The 6 crystals of space group P-6m2 considered here were each calculated with PBE, using Quantum ESPRESSO, and their density and volume per atom are collected in the table.

| crystal | density (g/cm³) | volume per atom (Å³) |
|---|---|---|
| GaInCu2Pd2 | 9.644 | 15.1 |
| ZnCu3 | 8.556 | 12.4 |
| Zn3Ag | 8.099 | 15.6 |
| TiMoN2 | 7.190 | 9.9 |
| AlGa3 | 5.342 | 18.4 |
| Li2NCl | 1.984 | 13.2 |

Within this set, the density offers no reliable guide to the volume per atom. Density equals the mean atomic mass over the volume per atom. If the mass is given in u and the volume in Å³, the quotient times 1.6605 yields g/cm³. With a volume per atom of 18.4 Å³, AlGa3 stands at the top of the set. TiMoN2 stands at the bottom, with 9.9 Å³.